Calculated density, mean nearest-neighbour distance and density of states near the Fermi level for 8 crystals that contain barium (PBEsol, VASP). Unlike the other columns, the mean atomic mass follows from the formula alone.

```
crystal            structure  density (g/cm³)  mean nearest-neighbour distance (Å)  DOS within 0.2 eV of the Fermi level (states/eV per atom)  mean atomic mass (u)
BaRu2Sb2S             P4/mmm              7.7                                2.606                                                       0.87                 102.5
BaIrO3      cubic perovskite              9.7                                2.172                                                       0.83                  75.5
Ba2AlPd2                Fdd2              6.6                                2.824                                                       0.68                 102.9
Ba2CeMoSe6            P4/mmm              5.7                                2.775                                                       0.52                  98.5
BaPt5                 P6/mmm             16.2                                2.763                                                       0.61                 185.5
Ba2Ge3                  Imm2              5.3                                2.829                                                       0.62                  98.5
BaNa6P                  R-3m              1.6                                3.115                                                       0.51                  38.3
BaZr3O6               P4/mmm              6.0                                2.200                                                       0.53                  50.7
```

The largest mean nearest-neighbour distance in the table is that of BaNa6P (3.115 Å), the smallest that of BaIrO3 (2.172 Å). In crystals whose mean nearest-neighbour distance is larger, the density is mostly lower.

The trend fails for BaPt5 and BaZr3O6. Although the mean nearest-neighbour distance of BaPt5 is larger (2.763 Å, against 2.200 Å), its density is higher, at 16.2 g/cm³ against 6.0 g/cm³. Although Ba2CeMoSe6 and BaPt5 are close in mean nearest-neighbour distance, at 2.775 Å and 2.763 Å, their densities of 5.7 g/cm³ and 16.2 g/cm³ are well apart.